Ionisation energy, minimum direct gap and electron affinity of films with (001) faces

For 16 films with (001) faces, we calculated ionisation energy, minimum direct gap and electron affinity with PBE0@PBE in GPAW. The results are in the table. All crystal structures had been relaxed with PBE before these calculations.

| crystal | crystal structure | film | ionisation energy (eV) | minimum direct gap (eV) | electron affinity (eV) |
|---|---|---|---|---|---|
| SnS2(001) | Fd-3m | 7.9 Å | 7.028 | 2.563 | 4.5 |
| SiGe(001) | C2/m | 10.2 Å, H-capped | 5.543 | 2.685 | 3.0 |
| Na3PSe4(001) | P-42_1c | 11.2 Å | 6.491 | 3.215 | 3.3 |
| TlBr(001) | rock salt | 6.8 Å | 6.537 | 4.604 | 1.9 |
| ZnP2O6(001) | C2/c | 7.1 Å | 8.594 | 4.646 | 4.0 |
| SnF2(001) | P4_12_12 | 15.0 Å | 6.859 | 5.192 | 2.2 |
| SiGeO4(001) | P2_1 | 7.1 Å | 9.906 | 5.375 | 4.5 |
| SrMoO4(001) | I4_1/a | 12.2 Å | 8.777 | 6.207 | 2.6 |
| SiO2(001) | P4_12_12 | 8.8 Å | 9.925 | 6.297 | 3.7 |
| HfGeO4(001) | I4_1/a | 10.6 Å | 9.219 | 6.356 | 3.1 |
| ZrGeO4(001) | I4_1/a | 8.0 Å | 9.203 | 6.364 | 2.9 |
| YNbO4(001) | P2/c | 5.3 Å | 8.867 | 6.715 | 2.2 |
| LaNbO4(001) | I4_1/a | 5.9 Å | 8.397 | 7.069 | 1.3 |
| Li2CO3(001) | C2/c | 8.7 Å | 7.892 | 7.582 | 0.5 |
| KF(001) | rock salt | 8.1 Å | 8.183 | 7.753 | 0.4 |
| MgF2(001) | rutile | 7.7 Å | 10.083 | 8.875 | 1.2 |

Where the minimum direct gap is larger, the electron affinity is usually smaller. HfGeO4(001) is an exception. Its minimum direct gap is larger than that of TlBr(001) (6.356 eV against 4.604 eV), but its electron affinity is larger (3.1 eV against 1.9 eV). The largest minimum direct gap is found for MgF2(001) (8.875 eV), the smallest minimum direct gap for SnS2(001) (2.563 eV). TlBr(001) and ZnP2O6(001) have nearly the same minimum direct gap (4.604 eV and 4.646 eV). Their electron affinity differs clearly: 1.9 eV against 4.0 eV. Crystals that contain fluorine (3 of them) average 7.273 eV in minimum direct gap, the rest 5.360 eV.